# Calculated effective hole masses for crystals that contain tungsten

This table covers 11 crystals that contain tungsten. It shows effective hole masses. These were computed with PBE, using CP2K 2026.2. Note on the mass column: it is taken from the formula, not from the calculations.

```
crystal	structure	hole mass (mₑ)	mean atomic mass (u)
CrWO6	Cmm2	1.74	41.48
AlGaWO6	P-42_1m	1.70	41.84
MgZn2WO6	I4/m	4.86	43.49
TiWO5	Pmc2_1	3.81	44.53
Nb2WO8	Cmmm	1.92	45.24
WMoO6	P4/n	2.92	46.97
WSi2PbO8	Pm	0.74	47.93
W3MoO12	P4	3.66	52.47
WO3	P6/mmm	1.86	57.96
HfWO5	Pmm2	2.28	63.19
Cs2HfWCl6	P-3m1	1.27	84.09
```

There is no clear link between mean atomic mass and effective hole mass in these data. Compare TiWO5 and Nb2WO8. The mean atomic mass is almost equal (44.53 u, 45.24 u). The effective hole mass is not (3.81 mₑ, 1.92 mₑ). The largest effective hole mass in the table belongs to MgZn2WO6. The smallest belongs to WSi2PbO8. These calculations do not show whether all of these crystals can be made. Some exist only on paper.